For 10 crystals of space group R-3m, the Young's modulus, maximum zone-centre phonon frequency without LO shift, elastic constant C12 and mean nearest-neighbour distance were calculated with PET-OMat-S using UPET, and the results are collected in the following table.

```
crystal	Young's modulus (GPa)	max. phonon at Γ, no LO shift (cm⁻¹)	C12 (GPa)	mean nearest-neighbour distance (Å)
HfCr4C5	326	667.50	138	2.071
Y3In2N5	234	558.07	90	2.408
Ti3Mo2N5	298	551.29	194	2.123
Ti2NiRuSi2	115	314.68	132	2.440
LaPt2Si	87	300.47	109	2.681
Ni2Cu5	170	279.09	115	2.515
CoCu4	151	257.28	117	2.527
Cu5Pt2	171	247.48	122	2.589
In2SeN	99	194.54	66	2.572
Pt4GeSe5	81	161.23	83	2.648
```

Where the mean nearest-neighbour distance is larger, the Young's modulus is mostly lower. An exception to the tendency is found in Cu5Pt2 and Ti2NiRuSi2, where the mean nearest-neighbour distance is larger for Cu5Pt2 (2.589 Å versus 2.440 Å) while the Young's modulus of Cu5Pt2 is higher (171 GPa versus 115 GPa). A mean Young's modulus of 113 GPa is found for the 3 crystals that contain platinum, compared with 199 GPa for the others.